### Table of mean nearest-neighbour distance and surface energy for films that contain silicon

Here we look at 15 films that contain silicon. The table shows their mean nearest-neighbour distance and surface energy. We calculated these values with PET-OMat-S+D3(BJ), using UPET.

| crystal | crystal structure | film | mean nearest-neighbour distance (Å) | surface energy (J/m²) |
|---|---|---|---|---|
| WMo2Si6(001) | C222 | 6.6 Å | 2.533 | 2.52 |
| Zr2Pt2SiGe(11-20) | R3m | 8.7 Å | 2.565 | 2.32 |
| ZrPtSi(110) | half-Heusler | 10.7 Å | 2.552 | 2.39 |
| MgSiN2(11-20) | P3m1 | 7.7 Å | 1.773 | 1.36 |
| HfSiO4(010) | Cmmm | 9.8 Å | 1.858 | 1.78 |
| CdSiBi2(110) | I-42d | 11.5 Å | 2.737 | 0.43 |
| Sc2Si2O7(110) | C2/m | 10.2 Å | 1.716 | 1.09 |
| Ti2NiPtSi2(010) | Pmc2_1 | 21.7 Å | 2.405 | 3.03 |
| HfSi2C3(110) | Cmc2_1 | 14.9 Å | 1.901 | 2.39 |
| Si3N4(0001) | P6_3/m | 5.8 Å | 1.665 | 3.00 |
| Si2N2O(010) | Cmc2_1 | 8.3 Å | 1.650 | 2.33 |
| HfPdSi(010) | Pnma | 3.9 Å | 2.587 | 2.43 |
| Si2CN4(100) | Aea2 | 5.5 Å | 1.467 | 1.42 |
| HfSiC2(10-10) | P6_3mc | 14.6 Å | 1.928 | 1.40 |
| FeSi(001) | P2_13 | 4.4 Å | 2.276 | 2.89 |

Which crystal has the largest mean nearest-neighbour distance? The answer is CdSiBi2(110), with 2.737 Å. The smallest mean nearest-neighbour distance is found for Si2CN4(100), with 1.467 Å. The surface energy does not rise or fall in any clear way with the mean nearest-neighbour distance. For these crystals, the two seem unrelated.